**Computed band gaps: crystals that contain selenium**

The table lists the band gaps of 13 crystals that contain selenium, as calculated with HSE06@PBE in GPAW. The crystal structures had been relaxed with PBE before these calculations. The mean atomic mass is derived from the formula of each crystal rather than calculated.

\begin{tabular}{lrr}
\hline
crystal & band gap (eV) & mean atomic mass (u) \\
\hline
Pb3Se2S (P-3m1) & 0.77 & 135.3 \\
Pb4SeS3 (Pm-3m) & 0.83 & 125.5 \\
RuSe2 (Pa-3) & 1.06 & 86.3 \\
Na2Li2Se3O (P3m1) & 1.14 & 39.1 \\
ZnCd3Se4 (P-43m) & 1.43 & 89.8 \\
MgCd4Se5 (R3m) & 1.50 & 86.9 \\
Rb2Se (antifluorite) & 2.60 & 83.3 \\
K2CdSiSe4 (I-4) & 2.79 & 66.8 \\
SrSe (rock salt) & 3.19 & 83.3 \\
CaSe (rock salt) & 3.20 & 59.5 \\
Be4Se3S (P-43m) & 3.45 & 38.1 \\
Sr2SeCl2 (Ibam) & 3.73 & 65.0 \\
CaSeO4 (I4\_1/a) & 5.24 & 30.5 \\
\hline
\end{tabular}

Of all crystals in the table, Pb3Se2S has the smallest band gap (0.77 eV) and CaSeO4 the largest (5.24 eV). When the crystals are compared by mean atomic mass, those with the higher values are mostly found to have a smaller band gap. SrSe and Na2Li2Se3O go against this. Although the mean atomic mass of SrSe (83.3 u) is higher than that of Na2Li2Se3O (39.1 u), a larger band gap is obtained for SrSe: 3.19 eV against 1.14 eV.